**Computed ionisation energy and minimum direct gap of selected films that contain phosphorus**

Calculations were carried out with VASP at the r2SCAN level for 15 films that contain phosphorus. The ionisation energy and minimum direct gap obtained are listed below. All structures had been relaxed previously, using PBEsol.

| crystal | crystal structure | film | ionisation energy (eV) | minimum direct gap (eV) |
|---|---|---|---|---|
| NaPN2(110) | I-42d | 8.8 Å | 5.5 | 3.367 |
| Al2PN(11-20) | P3m1 | 5.2 Å | 5.6 | 2.052 |
| AlP(110) | zinc blende | 15.5 Å | 6.0 | 1.944 |
| Al4InP5(11-20) | R3m | 7.8 Å | 5.9 | 1.872 |
| Ga2InP3(11-20) | P3m1 | 7.9 Å | 5.5 | 1.871 |
| Al2AsP(11-20) | R3m | 7.9 Å | 5.8 | 1.848 |
| BP(110) | zinc blende | 14.4 Å | 5.7 | 1.656 |
| Al3AsP2(11-20) | P3m1 | 9.8 Å | 5.8 | 1.333 |
| HgP2(11-20) | P6_3/mmc | 4.9 Å | 4.9 | 1.290 |
| B2PN(11-20) | P3m1 | 8.6 Å | 4.8 | 1.183 |
| K4HgP2(11-20) | R-3m | 11.2 Å | 2.7 | 0.948 |
| In3SbAsP(010) | Imm2 | 6.5 Å | 4.9 | 0.924 |
| SrCaPBr(110) | – | 9 Å, Ca at the surface | 3.4 | 0.885 |
| AlGa2P2N(100) | Imm2 | 7.2 Å | 5.3 | 0.799 |
| GaSbP6(11-20) | R3m | 7.3 Å | 5.2 | 0.718 |

The ionisation energy ranges from 2.7 eV for K4HgP2(11-20) to 6.0 eV for AlP(110). The ionisation energy and the minimum direct gap are found to rise together in most cases. Al2AsP(11-20) goes against this: its ionisation energy is higher than that of NaPN2(110) (5.8 eV against 5.5 eV), yet its minimum direct gap is smaller (1.848 eV against 3.367 eV).